Computed values for crystals of space group Pm: Young's modulus and minimum optical phonon frequency

For 8 crystals of space group Pm, the Young's modulus and minimum optical phonon frequency were calculated with PET-OMat-S using UPET 0.3.1, and the results are collected in the following table.

<table>
<tr><th>crystal</th><th>Young's modulus (GPa)</th><th>min. optical phonon at Γ (cm⁻¹)</th></tr>
<tr><td>CoNiRu6Si4</td><td>244.88</td><td>118.7</td></tr>
<tr><td>Ti4GeSn2C</td><td>37.64</td><td>26.1</td></tr>
<tr><td>Mg5ZnSe5S</td><td>46.01</td><td>45.9</td></tr>
<tr><td>Pd4SiGe3</td><td>119.07</td><td>83.9</td></tr>
<tr><td>Nb2AlCoS2</td><td>179.25</td><td>125.6</td></tr>
<tr><td>HfV3Si4</td><td>227.49</td><td>143.2</td></tr>
<tr><td>HfCoIr2Si4</td><td>177.49</td><td>60.6</td></tr>
<tr><td>Ni2IrRuSi4</td><td>198.40</td><td>121.0</td></tr>
</table>

Among the crystals in the table, CoNiRu6Si4 has the highest Young's modulus, at 244.88 GPa, and Ti4GeSn2C the lowest, at 37.64 GPa. The Young's modulus and the minimum optical phonon frequency tend to rise together: most crystals with a higher Young's modulus also have a higher minimum optical phonon frequency. A case that does not fit is that of CoNiRu6Si4 and Nb2AlCoS2. The Young's modulus is 244.88 GPa for CoNiRu6Si4 and 179.25 GPa for Nb2AlCoS2, and the minimum optical phonon frequency is 118.7 cm⁻¹ and 125.6 cm⁻¹, so the crystal with the higher Young's modulus here has the lower minimum optical phonon frequency. A similar Young's modulus does not guarantee a similar minimum optical phonon frequency. For Nb2AlCoS2 the two values are 179.25 GPa and 125.6 cm⁻¹, and for HfCoIr2Si4 they are 177.49 GPa and 60.6 cm⁻¹. Averaged over the 5 crystals that contain silicon, the Young's modulus is 193.47 GPa. For the remaining crystals the mean is 87.63 GPa.